### Crystals that contain copper: volume per atom, bulk modulus, Poisson's ratio and Debye temperature

The table lists the volume per atom, bulk modulus, Poisson's ratio and Debye temperature of 18 crystals that contain copper. All values were calculated with PBE in VASP.

| crystal | structure | volume per atom (Å³) | bulk modulus (GPa) | Poisson's ratio | elastic Debye temperature (K) |
|---|---|---|---|---|---|
| Cu3AgBr4 | P-43m | 25.26 | 38.99 | 0.390 | 155.2 |
| Cu4Br3Cl | Pm-3m | 19.10 | 53.40 | 0.416 | 162.7 |
| YZn2Cu | Heusler | 17.49 | 76.67 | 0.398 | 204.7 |
| VCu3Se3S | R3m | 21.87 | 36.52 | 0.253 | 249.9 |
| Cu2S | Cmcm | 16.90 | 49.72 | 0.325 | 252.6 |
| Cu3Au | Cu3Au type | 13.52 | 140.29 | 0.352 | 276.6 |
| AlInCu | half-Heusler | 18.87 | 73.62 | 0.301 | 295.7 |
| ScCuTeO | Pmm2 | 18.64 | 72.82 | 0.291 | 314.7 |
| CuRh | Pmma | 13.28 | 179.64 | 0.353 | 335.4 |
| CuIrW2 | Pmm2 | 14.68 | 282.57 | 0.329 | 339.6 |
| NiCu3 | Cu3Au type | 11.65 | 153.06 | 0.351 | 353.0 |
| ScInCu2O4 | P2/m | 13.73 | 126.16 | 0.361 | 377.5 |
| NiCu | P4/mmm | 11.35 | 168.25 | 0.335 | 392.2 |
| TiAlCu2 | P4/mmm | 14.08 | 124.72 | 0.326 | 396.8 |
| CoCu | WC type | 11.52 | 166.84 | 0.328 | 399.7 |
| AlNiCu | P3m1 | 12.57 | 132.81 | 0.327 | 403.4 |
| AlCuNCl | P3m1 | 14.22 | 108.13 | 0.336 | 430.1 |
| ScAlCu2O4 | C2/m | 11.70 | 146.55 | 0.327 | 515.7 |

Where the volume per atom is larger, the bulk modulus is mostly lower. CuIrW2 and AlNiCu go against this. Although CuIrW2 has the larger volume per atom of the two (14.68 Å³ and 12.57 Å³), its bulk modulus of 282.57 GPa is higher than the 132.81 GPa of AlNiCu. At one end of the bulk modulus column stands CuIrW2 with 282.57 GPa. At the other end stands VCu3Se3S with 36.52 GPa.

Calculations of this kind do not show whether all of these crystals can be made. Some of them exist only on paper.